## Comparing extinction coefficient at 193 nm, refractive index at 193 nm and formation energy across crystals of space group Amm2

We used GPAW 26.7.0 with PBEsol to calculate the extinction coefficient at 193 nm, refractive index at 193 nm and formation energy of 9 crystals of space group Amm2. The table shows what came out.

```
crystal        extinction coefficient at 193 nm  refractive index at 193 nm  formation energy (eV/atom)
Ba3SnO4                                   1.000                        2.06                       -2.28
Ba3PbO4                                   0.823                        1.90                       -2.22
Zr2HfTiN2                                 1.908                        1.86                       -1.37
Zr2TiTaN2                                 2.051                        1.82                       -1.30
AlAgSe2                                   2.097                        1.84                       -0.44
Zn2Cu4SiGeSe8                             2.247                        2.06                       -0.36
Zn2Cu4GeSnSe8                             2.144                        1.97                       -0.35
AlAgTe2                                   2.086                        1.26                       -0.20
In12FeOs3                                 2.477                        0.83                        0.02
```

The extinction coefficient at 193 nm ranges from 0.823 for Ba3PbO4 up to 2.477 for In12FeOs3. In general, the extinction coefficient at 193 nm and the formation energy go up together, although not in every case.

This does not hold for Zn2Cu4SiGeSe8 and AlAgTe2, though: the extinction coefficient at 193 nm of Zn2Cu4SiGeSe8 is higher (2.247 compared with 2.086), yet its formation energy is lower than that of AlAgTe2 (-0.36 eV/atom compared with -0.20 eV/atom). The extinction coefficient at 193 nm is almost the same for Zr2TiTaN2 (2.051) and AlAgTe2 (2.086), while the formation energy differs clearly: -1.30 eV/atom against -0.20 eV/atom.